Calculated density and maximum atomic spin moment of crystals that contain oxygen

For 12 crystals that contain oxygen, density and maximum atomic spin moment were computed with VASP 6.6.1 at the PBEsol level and are collected below.

```
crystal     structure  density (g/cm³)  max. spin moment of an atom (μB)
AlFeBi2O6       Fm-3m            9.337                               0.9
DyTaO4           P2/c            9.244                               4.8
TiIrO3            R3c            9.066                               0.4
CaFePbBiO6      F-43m            7.655                               2.4
Ba2FeCoO6       Fm-3m            6.808                               2.6
CoSb2O6      P4_2/mnm            6.499                               2.6
KVO2             C2/m            4.303                               1.6
CaMn4O8          R-3m            4.254                               2.4
VHO2             Cmcm            4.143                               1.8
LiCoO4           Cmmm            3.858                               0.3
CsVMo2O8        P-3m1            3.785                               1.5
SrV2P4O14         P-1            3.479                               1.9
```

We see no systematic dependence of density on maximum atomic spin moment here. Densities range from 3.479 g/cm³ for SrV2P4O14 to 9.337 g/cm³ for AlFeBi2O6. On average, density is 3.928 g/cm³ for the 4 crystals that contain vanadium and 7.090 g/cm³ for the rest. No conclusion on whether these crystals can be made follows from the calculations, and some have never been made.